Films with (10-11) faces: work function and density of states near the Fermi level

Calculated work function and density of states near the Fermi level are tabulated for 11 films with (10-11) faces. Calculations were done with r2SCAN in the unnamed plane-wave code. Relaxation of the structures was done earlier, with PBE, a different method.

| crystal | crystal structure | film | work function (eV) | DOS within 0.2 eV of the Fermi level (states/eV per atom) |
|---|---|---|---|---|
| Pt3Te4(10-11) | R-3m | 10.4 Å | 4.98 | 0.49 |
| Sn4As3(10-11) | R-3m | 10.7 Å | 4.51 | 0.32 |
| NiPd(10-11) | R-3m | 7.0 Å | 4.76 | 0.90 |
| CuAu4(10-11) | R-3m | 7.6 Å | 5.07 | 0.31 |
| Zr(10-11) | hcp | 9.9 Å | 3.83 | 1.41 |
| TiCo6Ge6(10-11) | P6/mmm | 3.8 Å | 4.74 | 0.99 |
| FeCu4(10-11) | R-3m | 8.8 Å | 4.47 | 0.45 |
| ZrCo6Ge6(10-11) | P6/mmm | 7.6 Å | 4.89 | 0.70 |
| Ga3Ge2(10-11) | R-3m | 7.9 Å | 4.24 | 0.38 |
| Ni4Pd(10-11) | R-3m | 4.5 Å | 4.81 | 0.85 |
| Co6MoSi6(10-11) | P6/mmm | 7.3 Å | 5.01 | 0.69 |

The work function and the density of states near the Fermi level appear unrelated here.